Calculations with PBE in SIESTA give the density, band gap and volume per atom of 12 crystals of space group I-4 that contain selenium, collected in the table below. The column for mean atomic mass is the exception here: it is read off the formula, not computed.

| crystal | density (g/cm³) | band gap (eV) | volume per atom (Å³) | mean atomic mass (u) |
|---|---|---|---|---|
| In2CdSe4 | 5.14 | 0.94 | 30.372 | 94.0 |
| Ga2CdSe4 | 4.94 | 1.34 | 27.261 | 81.1 |
| ZnCu2SiSe4 | 4.95 | 0.57 | 22.515 | 67.1 |
| GaInCdSe4 | 5.10 | 1.10 | 28.528 | 87.5 |
| ZnAlGaSe4 | 4.54 | 1.87 | 24.979 | 68.3 |
| In2HgSe4 | 5.94 | 0.65 | 29.779 | 106.6 |
| ZnIn2Se4 | 5.07 | 0.97 | 28.573 | 87.3 |
| Cu2ZnSnSe4 | 5.36 | 0.00 | 24.264 | 78.4 |
| CaLa4ZnSe8 | 5.73 | 1.09 | 26.778 | 92.3 |
| Ga2HgSe4 | 5.67 | 0.99 | 27.426 | 93.7 |
| CaLa4HgSe8 | 6.23 | 0.71 | 27.170 | 102.0 |
| ZnAl2Se4 | 4.16 | 2.31 | 24.836 | 62.2 |

In2CdSe4 tops the list for volume per atom with 30.372 Å³, while ZnCu2SiSe4 comes last with 22.515 Å³. By and large, the larger the volume per atom, the higher the mean atomic mass. The tendency has exceptions, among them ZnIn2Se4 and CaLa4HgSe8. Although the volume per atom of ZnIn2Se4 is larger, at 28.573 Å³ against 27.170 Å³, its mean atomic mass is lower: 87.3 u against 102.0 u. Among the 4 crystals that contain indium, the mean volume per atom is 29.313 Å³. For all the others it is 25.654 Å³. Although Ga2CdSe4 and CaLa4HgSe8 share nearly the same volume per atom (27.261 Å³ and 27.170 Å³), they differ clearly in mean atomic mass, with 81.1 u and 102.0 u.